We report the calculated lattice parameter c, mean nearest-neighbour distance and lattice parameter b of 6 crystals of space group Pca2_1 that contain sulfur. All values come from PBEsol runs in GPAW 26.7.0.

```
crystal   c (Å)  mean nearest-neighbour distance (Å)   b (Å)
CdHgS2   6.7556                               2.5258  8.2810
LiGaS2   6.1442                               2.2711  8.1194
ZrS2     6.0770                               2.5122  6.0060
HfS2     6.0802                               2.5091  5.9824
MnTeS    5.8852                               2.3821  5.8504
CoAsS    5.5021                               2.2626  5.5123
```

The largest lattice parameter c belongs to CdHgS2 (6.7556 Å), the smallest to CoAsS (5.5021 Å). A larger lattice parameter b mostly goes with a larger lattice parameter c. Compared with HfS2, ZrS2 has a larger lattice parameter b, 6.0060 Å against 5.9824 Å, and nevertheless a smaller lattice parameter c, 6.0770 Å against 6.0802 Å.